**Films that contain magnesium: work function and density of states near the Fermi level**

Each row is one of 8 films that contain magnesium, and the columns give its work function and density of states near the Fermi level as calculated with HSE06 using the unnamed code. The structures themselves were relaxed with r2SCAN, not with the method used for the values.

| crystal | crystal structure | film | work function (eV) | DOS within 0.2 eV of the Fermi level (states/eV per atom) |
|---|---|---|---|---|
| LaMg2Zn2(100) | I4/mmm | 6.5 Å | 3.2 | 0.626 |
| MgB2(10-11) | P6/mmm | 10.6 Å | 3.4 | 0.187 |
| BaMg2Ge2(100) | I4/mmm | 6.9 Å | 3.5 | 0.417 |
| MgGa3Ni4(10-10) | R-3m | 3.6 Å | 3.8 | 0.354 |
| Mg2Sc6O(111) | Fm-3m | 10.4 Å | 3.9 | 0.647 |
| Mg2TaPt3(110) | P4/mmm | 8.1 Å | 4.4 | 0.461 |
| MgNbPt2(110) | P4/mmm | 8.1 Å | 4.5 | 0.529 |
| MgCu4P2(001) | P4_2/mnm | 9.3 Å | 5.1 | 0.134 |

Knowing the work function of a crystal here tells you little about its density of states near the Fermi level. Among these crystals, MgCu4P2(001) has the lowest density of states near the Fermi level (0.134 states/eV per atom) and Mg2Sc6O(111) the highest (0.647 states/eV per atom).